**Lattice parameter a and density for a set of crystals with the spinel structure**

Listed are 7 crystals with the spinel structure and their lattice parameter a and density. The calculations used MACE-MPA-0+D3(BJ) and were carried out in MACE 0.3.16. Unlike the other columns, the mean atomic mass needs no calculation. The formula fixes it.

| crystal | mean atomic mass (u) | a (Å) | density (g/cm³) |
|---|---|---|---|
| Y2CdS4 | 59.78 | 11.20 | 3.952 |
| Ga2CdS4 | 54.30 | 10.35 | 4.548 |
| MgIn2O4 | 45.42 | 8.97 | 5.851 |
| Sc2ZnO4 | 31.33 | 8.76 | 4.331 |
| MnGa2O4 | 36.91 | 8.54 | 5.514 |
| MgGa2O4 | 32.54 | 8.39 | 5.127 |
| MgAl2O4 | 20.32 | 8.10 | 3.551 |

The lattice parameter a ranges from 8.10 Å for MgAl2O4 to 11.20 Å for Y2CdS4. In most pairs of crystals, the one with the larger lattice parameter a also has the higher mean atomic mass. Not every crystal fits. Sc2ZnO4 has the larger lattice parameter a (8.76 Å, against 8.54 Å for MnGa2O4) but the lower mean atomic mass (31.33 u, against 36.91 u).